Consider the 12 point defects in crystals that contain tungsten in the table below, whose change in volume per atom, distance to the site's neighbours and substitution energy have been obtained from PBE+D3(BJ) calculations run in VASP.

| crystal | crystal structure | defect | change in volume (%) | mean distance to neighbours (Å) | substitution energy (eV) |
|---|---|---|---|---|---|
| W3MoSe7S | P3m1 | Bi-doped, cell of 36 atoms | 3.4 | 2.80 | 4.76 |
| WS2 | P6_3/mmc | P-doped, cell of 24 atoms | -0.8 | 2.42 | 1.82 |
| WMoP2Cl2 | P3m1 | Te-doped, cell of 24 atoms | 0.9 | 2.71 | 1.29 |
| WMoSeS3 | Pm | P-doped, cell of 24 atoms | -1.6 | 2.41 | 1.27 |
| WMo3Se7S | P3m1 | Br-doped, cell of 36 atoms | -0.1 | 2.62 | 1.02 |
| WSeS | P-6m2 | N-doped, cell of 24 atoms | -1.2 | 2.00 | 0.89 |
| NbWMo2S8 | Pmm2 | Se-doped, cell of 24 atoms | 1.0 | 2.55 | 0.58 |
| NbWTeSe3 | P3m1 | Ta-doped, cell of 24 atoms | 0.1 | 2.67 | 0.24 |
| NbWSe3S | P3m1 | Mo-doped, cell of 24 atoms | 0.0 | 2.54 | -0.38 |
| Ta2W2TeSe7 | Cm | Cl-doped, cell of 24 atoms | -0.3 | 2.52 | -0.49 |
| WMoSe4 | Pmma | S-doped, cell of 24 atoms | -0.7 | 2.41 | -0.52 |
| WMoTeSe3 | P3m1 | Nb-doped, cell of 24 atoms | 0.5 | 2.65 | -0.82 |

The substitution energy is highest for Bi-doped W3MoSe7S, at 4.76 eV, and lowest for Nb-doped WMoTeSe3, at -0.82 eV. No clear connection between the distance to the site's neighbours and the substitution energy can be read from these values.

The crystals P-doped WS2 and S-doped WMoSe4 have nearly the same distance to the site's neighbours, 2.42 Å and 2.41 Å, yet their substitution energy differs clearly: 1.82 eV against -0.52 eV. Among the crystals, 3 contain tellurium. Their mean substitution energy is -0.36 eV, against 1.19 eV for the others.

In what follows the defects are neutral, and the energies assume that atoms are exchanged with the pure elements.